A table of band gap, ionisation energy and mean nearest-neighbour distance for single layers

Here we look at 14 single layers. Their band gap, ionisation energy and mean nearest-neighbour distance, given in the table, come from calculations with AM05 carried out in SIESTA.

```
crystal     band gap (eV)  ionisation energy (eV)  mean nearest-neighbour distance (Å)
MgCl2                6.31                     8.2                                2.528
TiCdCl6              2.03                     7.7                                2.391
ZnCd3Cl8             4.30                     7.7                                2.565
TiCdBr5Cl            1.50                     7.0                                2.499
ZnCd3Br8             3.63                     6.9                                2.714
LiSbBr4              2.03                     6.5                                2.791
MgI2                 3.70                     6.4                                2.946
CrCl3                1.63                     6.3                                2.330
AgSbBr4              1.32                     5.8                                2.824
HfMoSnS6             0.27                     5.7                                2.457
TiRuCl6              0.82                     5.6                                2.364
AgBiP2Se6            1.36                     5.4                                2.358
MoSe2                1.56                     5.3                                2.539
GaBi2SbTe6           0.16                     4.9                                2.951
```

The ionisation energy is highest for MgCl2, at 8.2 eV, and lowest for GaBi2SbTe6, at 4.9 eV. If we order the crystals by band gap, the ionisation energy mostly increases along the list, so a larger band gap tends to come with a higher ionisation energy.

One exception is MgI2 compared with TiCdBr5Cl. Its band gap of 3.70 eV exceeds the 1.50 eV of TiCdBr5Cl, while its ionisation energy of 6.4 eV is lower than the 7.0 eV of TiCdBr5Cl. The same kind of reversal occurs for MoSe2 relative to AgSbBr4. Here MoSe2 is the crystal with the larger band gap, 1.56 eV as opposed to 1.32 eV, while its ionisation energy turns out to be lower than that of AgSbBr4 (5.3 eV against 5.8 eV). If we split the table, the 4 crystals that contain cadmium come to a mean ionisation energy of 7.3 eV, and the remaining ones to 6.0 eV.